This table contains calculated values of the maximum atomic spin moment, formation energy and lattice parameter a for 9 crystals of space group P4_122. The calculations were made with PBE+U in VASP. Mean atomic masses are taken from the chemical formula and are not results of the calculations.

| crystal | max. spin moment of an atom (μB) | formation energy (eV/atom) | a (Å) | mean atomic mass (u) |
|---|---|---|---|---|
| NaLiMnF4 | 4.67 | -3.01 | 6.367 | 23 |
| NaTaMnO4 | 4.60 | -2.74 | 6.481 | 46 |
| LiTaFeO4 | 3.72 | -2.67 | 6.302 | 44 |
| TiMnZnO4 | 4.57 | -2.59 | 6.149 | 33 |
| TaCrCuO4 | 3.75 | -2.26 | 6.278 | 51 |
| Tl2FeF4 | 3.78 | -2.23 | 7.653 | 77 |
| FeCu2F4 | 3.78 | -1.74 | 6.468 | 37 |
| ZnCoRhO4 | 2.60 | -1.38 | 6.070 | 42 |
| NaCoIrO4 | 2.62 | -1.36 | 6.208 | 48 |

Crystals with a larger maximum atomic spin moment tend to have a lower formation energy. This does not hold for Tl2FeF4 and LiTaFeO4. The maximum atomic spin moment of Tl2FeF4 is larger, 3.78 μB against 3.72 μB, while its formation energy is higher, -2.23 eV/atom against -2.67 eV/atom. Crystals that contain manganese, 3 in number, have a mean formation energy of -2.78 eV/atom. For the others the mean is -1.94 eV/atom. Despite almost equal values of maximum atomic spin moment, 3.72 μB for LiTaFeO4 and 3.78 μB for FeCu2F4, the formation energy is -2.67 eV/atom for the one and -1.74 eV/atom for the other. The highest formation energy in the table is found for NaCoIrO4 (-1.36 eV/atom), the lowest for NaLiMnF4 (-3.01 eV/atom).